## Calculated density and volume per atom for crystals that contain silicon

Below you will find density and volume per atom of 11 crystals that contain silicon. The numbers come from PBE+U calculations run in SIESTA 5.4.2. The mean atomic mass in the table is not a calculated result. It follows directly from the formula.

```
crystal	mean atomic mass (u)	density (g/cm³)	volume per atom (Å³)
TiSi2SnO8 (P3m1)	29.23	2.2	22.437
TiSiO4 (C2)	23.32	2.2	17.271
TiSi2O6 (C222)	22.23	2.3	16.189
SiO2 (P3_121)	20.03	2.6	12.774
HfSiO4 (F-43m)	45.10	3.2	23.561
HfSiO4 (C2)	45.10	3.4	22.098
CaCoSi2O6 (C2/c)	25.12	3.7	11.335
Ti2SiSnO8 (I-4m2)	30.88	4.5	11.379
ZrSiO4 (Cmmm)	30.55	4.8	10.600
Si2GeSnO8 (Immm)	31.29	5.3	9.756
HfTiSiSnO8 (I-4m2)	41.76	5.9	11.839
```

Sorting by density mostly sorts by volume per atom in reverse: crystals with a higher density generally show a smaller volume per atom. HfSiO4 (F-43m) and TiSiO4 are a case where it does not hold. HfSiO4 (F-43m) has 3.2 g/cm³ for density and TiSiO4 has 2.2 g/cm³, yet the volume per atom of HfSiO4 (F-43m) is larger, at 23.561 Å³ against 17.271 Å³. Why is HfSiO4 (F-43m) denser than TiSiO4 despite its larger volume per atom? Its atoms weigh more on average, 45.10 u compared with 23.32 u, and that outweighs the extra volume. A further case is HfSiO4 (C2). With 3.4 g/cm³, it has the higher density compared with 2.3 g/cm³ for TiSi2O6, yet its volume per atom of 22.098 Å³ is larger than the 16.189 Å³ found for TiSi2O6. TiSi2O6 packs its atoms more tightly, but HfSiO4 (C2) is still denser. Its atoms average 45.10 u, while those of TiSi2O6 average 22.23 u. For volume per atom, the mean is 19.166 Å³ across the 3 crystals that contain hafnium and 13.968 Å³ across the others.